Results for films that contain titanium: work function and density of states near the Fermi level

For 19 films that contain titanium, the work function and density of states near the Fermi level were calculated with r2SCAN, using VASP. The values are collected below. The crystal structures were relaxed beforehand with PBEsol, a different method from the one used for these values.

| crystal | crystal structure | film | work function (eV) | DOS within 0.2 eV of the Fermi level (states/eV per atom) |
|---|---|---|---|---|
| HfTi2N3(110) | I4/mmm | 6.5 Å | 2.44 | 0.354 |
| Ti4CN3(010) | C2/m | 4.5 Å | 3.48 | 0.386 |
| ZrTi2N3(010) | Immm | 6.5 Å | 2.51 | 0.400 |
| Ti2NbN3(001) | I4/mmm | 19.2 Å | 3.09 | 0.418 |
| ZrTi4N5(001) | I4/m | 6.5 Å | 2.60 | 0.433 |
| TiPtSi2(010) | Pmn2_1 | 10.9 Å | 4.13 | 0.448 |
| ZrTiC2(11-20) | R-3m | 4.8 Å | 3.65 | 0.455 |
| TiSi2(001) | Fddd | 12.8 Å | 3.65 | 0.518 |
| TiNbN2(10-10) | P-3m1 | 7.6 Å | 3.97 | 0.550 |
| TiAlRu2(110) | Heusler | 6.4 Å | 4.62 | 0.592 |
| ZrTiSi2(010) | Pmc2_1 | 10.3 Å | 3.77 | 0.648 |
| TiAlCoNi(110) | P4mm | 6.2 Å | 4.48 | 0.654 |
| TiAl2(001) | Cmcm | 7.5 Å | 4.25 | 0.703 |
| Zr2HfTiN2(010) | Amm2 | 11.4 Å | 3.30 | 0.727 |
| TiCoSi(100) | Pnma | 6.1 Å | 4.71 | 0.814 |
| TiCuRuW(110) | P4mm | 8.8 Å | 4.61 | 0.816 |
| TiSi(001) | Pnma | 7.4 Å | 4.11 | 0.940 |
| TiNbCu2(001) | P2/m | 8.8 Å | 4.46 | 1.062 |
| ZrTi3(0001) | P6_3/mmc | 9.4 Å | 4.44 | 1.464 |

The work function ranges from 2.44 eV for HfTi2N3(110) up to 4.71 eV for TiCoSi(100). Sorting by density of states near the Fermi level roughly sorts by work function as well, in the same direction. Zr2HfTiN2(010) and TiPtSi2(010) go the other way. Although the density of states near the Fermi level of Zr2HfTiN2(010) is higher (0.727 states/eV per atom versus 0.448 states/eV per atom), its work function of 3.30 eV is smaller than the 4.13 eV found for TiPtSi2(010). The mean work function is 3.06 eV for the 7 crystals that contain nitrogen and 4.24 eV for those that do not.